Minimum direct gaps of crystals that contain aluminium

Calculations with r2SCAN, run in VASP, supply the minimum direct gaps of the 16 crystals that contain aluminium in the table. Before these calculations, the crystal structures had been relaxed with PBEsol. The calculations play no part in the mean atomic mass, which the formula already gives.

```
crystal            minimum direct gap (eV)  mean atomic mass (u)
Al2GaBAs4 (P3m1)                      0.27                    54
Al2GaSb3 (P3m1)                       0.88                    81
Al2In5N7 (C2)                         0.96                    52
AlGa2InAs2P2 (Pm)                     1.29                    62
Y3Al2InN6 (P3m1)                      1.72                    43
TaNbAl2S8 (C2)                        1.85                    49
AlGa5N6 (P3m1)                        2.61                    38
Al3InN4 (Cm)                          2.76                    31
Al2Ga2SnO8 (C2/m)                     3.49                    34
BaZrAl2O6 (R32)                       3.55                    38
Mg3AlGaO6 (R3m)                       3.74                    24
Al2InN3 (I4/mmm)                      3.75                    35
TaAlO4 (P-42_1m)                      4.10                    45
MgZrAl2O6 (Imm2)                      4.11                    27
LaLuAl2O6 (P-3m1)                     4.37                    46
Al2GaB3N6 (Cm)                        4.73                    20
```

Al2GaB3N6 has the largest minimum direct gap in the table, 4.73 eV, and Al2GaBAs4 the smallest, 0.27 eV. As a rule, the crystals with the higher mean atomic mass show the smaller minimum direct gap. One exception involves LaLuAl2O6 and Al3InN4. Although LaLuAl2O6 has the higher mean atomic mass, with 46 u against 31 u, its minimum direct gap of 4.37 eV is larger than that of Al3InN4, 2.76 eV. The 6 crystals that contain oxygen have a mean minimum direct gap of 3.89 eV, the others one of 2.08 eV.